The following table holds minimum direct gaps of 8 crystals of three elements, as computed with PW91 in PySCF. The structures come from an earlier relaxation with PBE, a different method from the one used here. The column of mean atomic mass comes from the chemical formula alone.

```
crystal           mean atomic mass (u)  minimum direct gap (eV)
ScAlN2 (P3m1)                    24.99                     3.18
Si3SnS8 (C2)                     38.29                     2.27
Rb2BrCl (P4/mmm)                 71.57                     4.16
GeSeS (Cc)                       61.22                     2.00
AlInAs2 (P-4m2)                  72.91                     0.47
GeSn3O8 (C2/m)                   46.40                     0.48
HfSn3O8 (C2/m)                   55.22                     1.56
TiGeO4 (Cmmm)                    30.75                     1.13
```

In this table the mean atomic mass and the minimum direct gap show no clear relation. A close match in mean atomic mass (71.57 u for Rb2BrCl, 72.91 u for AlInAs2) goes with a clear difference in minimum direct gap (4.16 eV against 0.47 eV).